### Calculated Poisson's ratio, transverse speed of sound and mean nearest-neighbour distance of crystals that contain nitrogen

The Poisson's ratio, transverse speed of sound and mean nearest-neighbour distance shown below were not measured but calculated, with PBEsol in VASP, for 11 crystals that contain nitrogen. One column needs no calculation at all: the mean atomic mass comes straight from the formula of each crystal.

```
crystal,Poisson's ratio,transverse speed of sound (km/s),mean nearest-neighbour distance (Å),mean atomic mass (u)
Zr3Ge3N8 (R-3m),0.3356,3.5,2.042,43
MoN (WC type),0.2888,4.5,2.167,55
ScAlN2 (R-3m),0.2203,6.1,2.111,25
Hf3C2N (I4/mmm),0.1949,3.9,2.275,96
Li3N (P6_3/mmc),0.2175,5.3,2.042,9
YSc2InN4 (P4/mmm),0.2200,4.7,2.314,44
TiCdN2 (I-42d),0.3611,2.8,2.002,47
ZrNb3C2N2 (P3m1),0.2837,4.4,2.210,53
TaNb3N4 (C2),0.2035,5.0,2.210,64
YTiN2 (P4/mmm),0.2072,5.2,2.265,41
Sc2AlIn3N6 (P31m),0.3363,3.2,2.020,45
```

Of all the crystals listed, TiCdN2 has the highest Poisson's ratio (0.3611) and Hf3C2N the lowest (0.1949). As a rule of thumb for this table, a higher Poisson's ratio mostly comes with a smaller mean nearest-neighbour distance, even if not every pair of crystals follows it. An exception can be found in YSc2InN4 and TaNb3N4. With 0.2200, YSc2InN4 has a higher Poisson's ratio than TaNb3N4 with 0.2035, yet its mean nearest-neighbour distance (2.314 Å) is larger than the mean nearest-neighbour distance of TaNb3N4 (2.210 Å).